**Densities of states near the Fermi level in a set of crystals that contain carbon**

Here are 16 crystals that contain carbon. The columns show densities of states near the Fermi level. These are calculated values. The method is BLYP, and the program is SIESTA. These calculations used fixed structures. They had been relaxed earlier with PBE. The mean atomic mass comes straight from the chemical formula. It is not part of the calculations.

| crystal | structure | DOS within 0.2 eV of the Fermi level (states/eV per atom) | mean atomic mass (u) |
|---|---|---|---|
| Ga2CO | P3m1 | 0.13 | 41.9 |
| NbWCN | P3m1 | 0.15 | 75.7 |
| Ta5Al2C3 | R-3m | 0.21 | 99.5 |
| TaNb2MoC3 | R3m | 0.23 | 71.2 |
| Nb2CS | Imm2 | 0.26 | 57.5 |
| HfTaC2 | P4/mmm | 0.28 | 95.9 |
| TiTaSi2C4 | P3m1 | 0.30 | 41.6 |
| Hf2TaNbC4 | C2/m | 0.31 | 84.9 |
| Ta2Nb2WC5 | Imm2 | 0.40 | 79.2 |
| Ta2Nb2VC5 | Imm2 | 0.42 | 65.9 |
| TaVC2 | R-3m | 0.42 | 64.0 |
| Ta2Nb2MoC5 | Imm2 | 0.44 | 70.4 |
| HfTaNb2C3 | R3m | 0.44 | 83.0 |
| NbVC2 | R-3m | 0.45 | 42.0 |
| TaNb2VC3 | R3m | 0.48 | 64.8 |
| TiTaNb2C3 | R3m | 0.51 | 64.4 |

In this set, the density of states near the Fermi level does not follow the mean atomic mass in any clear way. A similar mean atomic mass does not mean a similar density of states near the Fermi level. Ga2CO has 41.9 u and TiTaSi2C4 has 41.6 u. Yet their density of states near the Fermi level values are 0.13 states/eV per atom and 0.30 states/eV per atom.